### Notes on hydrogen interstitials: maximum shift of a host atom and density of states near the Fermi level

The table below covers 10 hydrogen interstitials. Its columns give the maximum shift of a host atom and density of states near the Fermi level. None of these values was measured. They come from PBE calculations in the unnamed plane-wave code.

```
crystal    crystal structure                                                                      defect  max. shift of a host atom (Å)  DOS within 0.4 eV of the Fermi level (states/eV per atom)
Si5GeC4                 Imm2                                            H interstitial, cell of 31 atoms                           0.12                                                       0.07
GeC                     Imm2                                            H interstitial, cell of 31 atoms                           0.19                                                       0.25
Zr4HfC2N3                R3m                                            H interstitial, cell of 31 atoms                           0.10                                                       0.26
CuAu                 WC type                                            H interstitial, cell of 37 atoms                           0.13                                                       0.30
AlCu                  P4/mmm                                            H interstitial, cell of 33 atoms                           0.30                                                       0.31
Ti2SeS                  Imm2                                            H interstitial, cell of 33 atoms                           0.05                                                       0.37
PtTe2              CdI2 type                                            H interstitial, cell of 28 atoms                           0.51                                                       0.38
AlIn6                   C2/m                                            H interstitial, cell of 36 atoms                           0.31                                                       0.44
AlNi                    R-3m  H interstitial, +1.6% biaxial strain in the (0001) plane, cell of 33 atoms                           0.07                                                       0.47
Sn                       fcc                                            H interstitial, cell of 28 atoms                           0.14                                                       0.55
```

- In this table, the density of states near the Fermi level and the maximum shift of a host atom show no clear relation.
- The highest density of states near the Fermi level belongs to the H interstitial in Sn (0.55 states/eV per atom). The lowest density of states near the Fermi level belongs to the H interstitial in Si5GeC4 (0.07 states/eV per atom).
- The 3 crystals that contain carbon have a mean density of states near the Fermi level of 0.19 states/eV per atom. For the others the mean is 0.40 states/eV per atom.